**Table of formation energy and effective hole mass for crystals that contain arsenic**

This data set holds 10 crystals that contain arsenic with their formation energy and effective hole mass, all calculated with PBEsol using GPAW 26.7.0. Calculations of this kind do not show whether a crystal can be made, and some of the crystals here exist only on paper.

\begin{tabular}{lrr}
\hline
crystal & formation energy (eV/atom) & hole mass (mₑ) \\
\hline
ZnSiAs2 (I-42d) & -0.17 & 0.15 \\
In6AsP5 (C222) & -0.22 & 0.08 \\
Al10Sb5As4P (P1) & -0.26 & 0.35 \\
B3AsP2 (P3m1) & -0.28 & 0.26 \\
Al2Ga3InAs6 (Pm) & -0.32 & 0.10 \\
Al8As7P (P3m1) & -0.44 & 0.30 \\
Co4Sb3AsS4 (R3) & -0.49 & 0.50 \\
Co2SbAsS2 (P2\_1) & -0.50 & 0.49 \\
Al8AsP7 (P3m1) & -0.55 & 0.41 \\
Na3AsSe3 (R3c) & -0.77 & 1.07 \\
\hline
\end{tabular}

Where the formation energy was higher, the effective hole mass was mostly smaller. Not every pair followed it. Al10Sb5As4P had a higher formation energy than Al2Ga3InAs6 (−0.26 eV/atom against −0.32 eV/atom), but an effective hole mass of 0.35 mₑ, which was larger than the 0.10 mₑ of Al2Ga3InAs6. The largest effective hole mass in the table belonged to Na3AsSe3 (1.07 mₑ), the smallest to In6AsP5 (0.08 mₑ).